The lattice parameters a given here for 10 crystals of space group I-4m2 that contain antimony are computed values. They come from AM05 calculations carried out with VASP. The mean atomic mass is not a calculated result. It follows directly from the chemical formula.

```
crystal      a (Å)  mean atomic mass (u)
Al3SbAs2     4.142                 58.76
GeSb2S4      5.423                 63.48
Ga3SbAs2     4.124                 80.13
AlGa2Sb3     4.350                 88.62
GeSb2Se4     5.656                 90.29
AlGa4Sb5     4.349                 91.47
In3SbAs2     4.435                102.68
GeSb2Te2Se2  5.827                104.18
GeSb2Te4     6.026                118.08
GeBiSbTe4    6.089                130.54
```

Of all crystals listed, GeBiSbTe4 has the largest lattice parameter a (6.089 Å). Ga3SbAs2 has the smallest lattice parameter a (4.124 Å). There is a tendency for lattice parameter a and mean atomic mass to move in the same direction. Crystals with a larger lattice parameter a mostly show a higher mean atomic mass. The trend does not hold for GeSb2S4 and AlGa4Sb5. GeSb2S4 has a larger lattice parameter a than AlGa4Sb5 (5.423 Å and 4.349 Å). Its mean atomic mass of 63.48 u is still lower than the 91.47 u of AlGa4Sb5. In the series Al3SbAs2 4.142 Å, Ga3SbAs2 4.124 Å, In3SbAs2 4.435 Å, one element moves down its group. The lattice parameter a does not change in one direction throughout. Averaged over the 5 crystals that contain germanium, the lattice parameter a is 5.804 Å. Averaged over the rest, it is 4.280 Å.